Listed are 7 crystals that contain arsenic with their maximum zone-centre phonon frequency without LO shift, formation energy and minimum optical phonon frequency, as calculated by PBE in GPAW. Mean atomic masses were determined from the formulae and are not outputs of the calculations.

| crystal | max. phonon at Γ, no LO shift (cm⁻¹) | formation energy (eV/atom) | min. optical phonon at Γ (cm⁻¹) | mean atomic mass (u) |
|---|---|---|---|---|
| MgHfAs2 (I-42d) | 237.2 | −0.496 | 58.64 | 88.2 |
| In2BAsP2 (Imm2) | 679.5 | −0.087 | 66.15 | 62.9 |
| CeAg2As2 (P-3m1) | 165.8 | −0.604 | 67.90 | 101.1 |
| Cd2AsBr (P3m1) | 194.5 | −0.377 | 30.76 | 94.9 |
| ZnSnAsP (Cc) | 318.2 | −0.202 | 69.00 | 72.5 |
| In3SbAs2 (I-4m2) | 195.6 | −0.194 | 41.28 | 102.7 |
| CaGa2As2 (R-3m) | 268.9 | −0.638 | 70.29 | 65.9 |

The maximum zone-centre phonon frequency without LO shift and the mean atomic mass tend to move in opposite directions, a higher maximum zone-centre phonon frequency without LO shift usually being accompanied by a lower mean atomic mass. An exception is seen for ZnSnAsP and CaGa2As2: ZnSnAsP has the higher maximum zone-centre phonon frequency without LO shift of the two (318.2 cm⁻¹ against 268.9 cm⁻¹), yet its mean atomic mass is higher (72.5 u against 65.9 u). Of the crystals listed, In2BAsP2 has the highest maximum zone-centre phonon frequency without LO shift, at 679.5 cm⁻¹, and CeAg2As2 the lowest, at 165.8 cm⁻¹.